The table below lists the distance to the site's neighbours and change in volume per atom of 10 point defects in crystals that contain magnesium, calculated with PBEsol in the unnamed code.

```
crystal     crystal structure                                                                defect  mean distance to neighbours (Å)  change in volume (%)
MgBi2O6              P4_2/mnm                                            Hf-doped, cell of 36 atoms                            2.083                -0.427
MgHfIn2O6               P-3m1                                            Bi-doped, cell of 40 atoms                            2.412                 2.804
Mg2Zn3CdO6               P3m1                                                              16.7% Ga                            2.060                 4.566
Mg3BiSb                  P3m1  In-doped, −0.8% biaxial strain in the (0001) plane, cell of 30 atoms                            3.170                 0.649
Mg2AlAgS4               I-42m                                            Ca-doped, cell of 64 atoms                            2.647                 0.932
MgZn7O8                  Amm2                                                               6.25% N                            1.949                 0.067
MgO2                     Pa-3                                            Li-doped, cell of 48 atoms                            2.108                -0.065
Ba2MgAs2               Cmc2_1                                            Rb-doped, cell of 30 atoms                            3.394                 0.276
MgHg3Te4                I-42m                                             P-doped, cell of 32 atoms                            2.472                -2.367
Mg3BN3               P6_3/mmc                                            As-doped, cell of 56 atoms                            2.382                 3.849
```

No clear trend linked the change in volume per atom to the distance to the site's neighbours in this set of crystals. Of the crystals in the table, Mg2Zn3CdO6 with 16.7% Ga had the largest change in volume per atom (4.566 %) and P-doped MgHg3Te4 the smallest change in volume per atom (-2.367 %).